### Comparison of effective electron mass and mean nearest-neighbour distance across single layers that contain selenium

For 17 single layers that contain selenium, the effective electron mass and mean nearest-neighbour distance were calculated with PBE in VASP. The results follow.

```
crystal       electron mass (mₑ)  mean nearest-neighbour distance (Å)
PtSnSe2S2                  0.502                               2.4879
InSe                       0.182                               2.6817
SnSb2Te2Se2                0.103                               2.9272
Hf2TiSeS5                  0.542                               2.5000
Sb2TeSe2                   0.099                               2.9301
AlGaIn2Se4                 0.194                               2.5398
Pt3Se5S                    0.318                               2.4779
PdPtTe2Se2                 0.761                               2.5141
ScSbSe3                    0.204                               2.7432
Mg2GeSe6S                  0.383                               2.4563
PdPtTeSe2S                 0.999                               2.3952
WTeSe                      0.369                               2.6114
Sn3Se4S2                   0.346                               2.6620
Ga4Se3S                    0.182                               2.4428
Bi2Sb4Te3Se6               0.098                               2.8931
WSe2                       0.335                               2.5498
Bi4Te3Se3                  0.101                               2.9814
```

The effective electron mass and the mean nearest-neighbour distance broadly move in opposite directions across the table. An exception is WTeSe. With a larger effective electron mass than Ga4Se3S (0.369 mₑ and 0.182 mₑ), it has the larger mean nearest-neighbour distance (2.6114 Å and 2.4428 Å). The 4 crystals that contain platinum have a mean effective electron mass of 0.645 mₑ, against 0.241 mₑ for the others. No crystal in the table exceeds the effective electron mass of PdPtTeSe2S, which is 0.999 mₑ. None falls below that of Bi2Sb4Te3Se6, which is 0.098 mₑ.